Crystals of space group R-3m compared by elastic constant C11, elastic constant C12 and Poisson's ratio

For 10 crystals of space group R-3m, the following table gives the elastic constant C11, elastic constant C12 and Poisson's ratio. All values were calculated with MACE-MPA-0, using MACE.

| crystal | C11 (GPa) | C12 (GPa) | Poisson's ratio |
|---|---|---|---|
| ErNbO2 | 384 | 174.46 | 0.3173 |
| AgW3 | 376 | 169.66 | 0.3739 |
| TaCrC2 | 466 | 162.89 | 0.2672 |
| ZrCr4N5 | 320 | 151.37 | 0.3087 |
| TaCu | 200 | 135.97 | 0.3880 |
| Zn2Ga3InO8 | 262 | 114.87 | 0.3102 |
| BaMgC2O6 | 174 | 64.55 | 0.2954 |
| Mg4InSb | 59 | 29.58 | 0.3346 |
| Ca3In3CdPb | 41 | 18.85 | 0.3232 |
| LaNd | 57 | 15.49 | 0.2321 |

Looking down the column for Poisson's ratio, we find the highest value for TaCu (0.3880) and the lowest for LaNd (0.2321). There is no obvious connection here between Poisson's ratio and elastic constant C12. Compare ErNbO2 and Ca3In3CdPb. Their Poisson's ratio is almost equal, at 0.3173 and 0.3232, whereas the elastic constant C12 is 174.46 GPa for the one and 18.85 GPa for the other.